# Outward shift of the neighbours and maximum shift of a host atom of point defects in crystals that contain cobalt

The outward shift of the neighbours and maximum shift of a host atom shown for these 14 point defects in crystals that contain cobalt come from PET-OMAD-S calculations run in UPET.

<table>
<tr><th>crystal</th><th>crystal structure</th><th>defect</th><th>mean outward shift of neighbours (Å)</th><th>max. shift of a host atom (Å)</th></tr>
<tr><td>CoNi2B3</td><td>Amm2</td><td>B vacancy (site 1 of 4), cell of 35 atoms</td><td>-0.09</td><td>0.11</td></tr>
<tr><td>Ti2Al3Co3</td><td>P-4m2</td><td>Ti vacancy (next to 8 Al and 4 Co), cell of 31 atoms</td><td>-0.06</td><td>0.22</td></tr>
<tr><td>AlCoMo2</td><td>F-43m</td><td>Mo vacancy (next to 4 Co and 4 Mo), cell of 31 atoms</td><td>-0.05</td><td>0.21</td></tr>
<tr><td>TiCo2NiSi5</td><td>Imm2</td><td>Ti vacancy, cell of 35 atoms</td><td>-0.04</td><td>0.15</td></tr>
<tr><td>Zr2TaCo2Si3</td><td>Cmc2_1</td><td>Ta vacancy, cell of 47 atoms</td><td>-0.03</td><td>0.16</td></tr>
<tr><td>CoNiSi4</td><td>R-3m</td><td>Ni-on-Si antisite (10-fold site), cell of 24 atoms</td><td>-0.02</td><td>0.07</td></tr>
<tr><td>TiCoNiSi6</td><td>P3m1</td><td>Si vacancy (next to 3 Co, 1 Ni and 6 Si), cell of 35 atoms</td><td>-0.01</td><td>0.07</td></tr>
<tr><td>TiAlCoRh</td><td>P4mm</td><td>Al vacancy, cell of 31 atoms</td><td>-0.01</td><td>0.18</td></tr>
<tr><td>Al4Co2CuRu</td><td>I4/mmm</td><td>Ru vacancy, cell of 31 atoms</td><td>0.00</td><td>0.03</td></tr>
<tr><td>TiCoSi</td><td>P-62m</td><td>Co vacancy, cell of 26 atoms</td><td>0.01</td><td>0.10</td></tr>
<tr><td>CoPtO2</td><td>R-3m</td><td>Co vacancy, cell of 27 atoms</td><td>0.08</td><td>0.08</td></tr>
<tr><td>Co2NiSi6</td><td>P-3m1</td><td>Si-on-Co antisite, cell of 36 atoms</td><td>0.13</td><td>0.15</td></tr>
<tr><td>CoSi2</td><td>fluorite</td><td>Si-on-Co antisite, cell of 24 atoms</td><td>0.13</td><td>0.13</td></tr>
<tr><td>NbCo2SbS2</td><td>Pmn2_1</td><td>Sb vacancy, cell of 23 atoms</td><td>0.14</td><td>0.33</td></tr>
</table>

Of the crystals listed, the Sb vacancy in NbCo2SbS2 has the largest maximum shift of a host atom, at 0.33 Å, and the Ru vacancy in Al4Co2CuRu the smallest, at 0.03 Å. Sorting the table by maximum shift of a host atom leaves the outward shift of the neighbours without a clear pattern.